We ran SevenNet-0 calculations in SevenNet 0.13.0 on 14 titanium-doped crystals that contain nitrogen, and what you see in the table are the resulting substitution energy, change in volume per atom and distance to the site's neighbours.

| crystal | crystal structure | defect | substitution energy (eV) | change in volume (%) | mean distance to neighbours (Å) |
|---|---|---|---|---|---|
| Sc3In2N5 | Immm | Ti-doped, cell of 30 atoms | 1.06 | −1.139 | 2.1981 |
| YInN2 | Imm2 | Ti-doped, cell of 32 atoms | 1.01 | −1.967 | 2.2328 |
| ZrHfCN | P3m1 | Ti-doped, cell of 36 atoms | 0.45 | −0.901 | 2.2762 |
| Hf2CN | C2/m | Ti-doped, cell of 32 atoms | 0.36 | −0.942 | 2.2689 |
| Zr2CN | R-3m | Ti-doped, cell of 28 atoms | 0.32 | −1.309 | 2.2901 |
| ZrHfN2 | P-6m2 | Ti-doped, cell of 36 atoms | −0.04 | −1.065 | 2.2533 |
| ZrHf3N4 | Pm-3m | Ti-doped, cell of 32 atoms | −0.25 | −1.236 | 2.2232 |
| YSc2N3 | Pmmm | Ti-doped, cell of 24 atoms | −0.25 | −4.092 | 2.1844 |
| Nb4VC2N3 | P-6m2 | Ti-doped, cell of 40 atoms | −0.57 | 0.229 | 2.1500 |
| Nb5C2N3 | Cm | Ti-doped, cell of 30 atoms | −0.98 | −0.692 | 2.2280 |
| NbN | WC type | Ti-doped, cell of 36 atoms | −1.19 | −0.534 | 2.1972 |
| TaWN2 | Pmm2 | Ti-doped, cell of 32 atoms | −1.53 | −0.789 | 2.1998 |
| Al2GaN3 | Cm | Ti-doped, cell of 36 atoms | −1.71 | 0.752 | 1.9442 |
| Sc2GaInN4 | I4/mmm | Ti-doped, cell of 32 atoms | −2.78 | 0.015 | 2.1782 |

Among these crystals, Ti-doped Al2GaN3 has the largest change in volume per atom, 0.752 %, while Ti-doped YSc2N3 has the smallest, −4.092 %. Now compare change in volume per atom with substitution energy: crystals with a larger change in volume per atom mostly have a lower substitution energy. Against the trend, Ti-doped ZrHfCN has a larger change in volume per atom than Ti-doped YSc2N3, −0.901 % against −4.092 %, and a substitution energy that is higher, 0.45 eV against −0.25 eV. All defects here carry no charge. Their energies assume that atoms are exchanged with the pure elements.